## Screening of crystals that contain aluminium: electronic permittivity and volume per atom

The table below lists the electronic permittivity and volume per atom of 9 crystals that contain aluminium, calculated with PBE in Quantum ESPRESSO 7.5.

| crystal | electronic relative permittivity | volume per atom (Å³) |
|---|---|---|
| AlGaB2N4 (Pm) | 5.181 | 8.56 |
| AlB2N3 (Cm) | 4.814 | 8.83 |
| AlN (P6_3/mmc) | 4.617 | 10.00 |
| Al2GaInN4 (P-42m) | 5.752 | 12.14 |
| Al2O3 (Pnnm) | 2.546 | 13.90 |
| GaAlP2 (R3m) | 9.348 | 20.83 |
| AlP (zinc blende) | 8.156 | 20.86 |
| AlGaInP3 (Cm) | 9.978 | 22.50 |
| Al2SbP (Cm) | 10.410 | 25.02 |

The data suggest a general tendency: where the electronic permittivity is higher, the volume per atom is usually larger too. AlGaB2N4 and Al2O3 go against this tendency. AlGaB2N4 has the higher electronic permittivity of the two (5.181 against 2.546). Yet its volume per atom is smaller: 8.56 Å³ against 13.90 Å³. Averaged over the 4 crystals that contain phosphorus, the electronic permittivity is 9.473. The remaining crystals average 4.582.